**Results for crystals that contain antimony: Poisson's ratio, formation energy and density**

The table lists the Poisson's ratio, formation energy and density of 10 crystals that contain antimony, which we calculate with MACE-MPA-0+D3(BJ) in MACE.

```
crystal           structure  Poisson's ratio  formation energy (eV/atom)  density (g/cm³)
AgSbH4O4               P2/m            0.347                      -0.979            4.667
Sb8SeS11                 Pm            0.284                      -0.379            4.803
InCdSbS                 R3m            0.366                      -0.316            5.271
LiInBiSb7Te14            Pm            0.294                      -0.223            6.638
Sb4Te3S3             P2_1/m            0.372                      -0.205            5.574
AlGa3In2Sb2As4           Cm            0.306                      -0.204            5.253
Al2Ga2Sb3P               Pm            0.299                      -0.156            4.617
In4SbAs2P              P3m1            0.338                      -0.130            5.382
AlGa4Sb5              I-4m2            0.300                      -0.107            5.286
InSb            zinc blende            0.333                      -0.040            5.652
```

The largest value of the Poisson's ratio belongs to Sb4Te3S3 (0.372) and the smallest to Sb8SeS11 (0.284). Comparing the Poisson's ratio with the density, we see no consistent pattern. The 3 crystals that contain gallium have a mean Poisson's ratio of 0.302, and the others have one of 0.333.